Maximum zone-centre phonon frequency without LO shift, mean nearest-neighbour distance and density of crystals that contain indium

Below are the maximum zone-centre phonon frequency without LO shift, mean nearest-neighbour distance and density of 6 crystals that contain indium. None of these numbers are measured. They come from HSEsol calculations done in the unnamed plane-wave code. Unlike the other columns, the mean atomic mass does not depend on the calculations. It is given by the formula.

```
crystal     structure  max. phonon at Γ, no LO shift (cm⁻¹)  mean atomic mass (u)  mean nearest-neighbour distance (Å)  density (g/cm³)
InAuSn   half-Heusler                                 119.7                143.50                               2.8437            10.10
InCuSn   half-Heusler                                 149.8                 99.03                               2.7325             7.85
InNiSn   half-Heusler                                 188.5                 97.41                               2.6374             8.59
InP       zinc blende                                 308.7                 72.90                               2.5332             4.84
V2In           I4/mmm                                 329.6                 72.23                               2.5892             7.85
InAgO2           R-3m                                 637.9                 63.67                               2.0824             7.37
```

Looking at the mean nearest-neighbour distance, the range runs from 2.0824 Å for InAgO2 up to 2.8437 Å for InAuSn. On the whole, the maximum zone-centre phonon frequency without LO shift goes down as the mean nearest-neighbour distance goes up: where the mean nearest-neighbour distance is larger, the maximum zone-centre phonon frequency without LO shift is usually lower. An example that does not fit is V2In against InP: 2.5892 Å against 2.5332 Å in mean nearest-neighbour distance, but 329.6 cm⁻¹ against 308.7 cm⁻¹ in maximum zone-centre phonon frequency without LO shift, so the maximum zone-centre phonon frequency without LO shift of V2In is higher.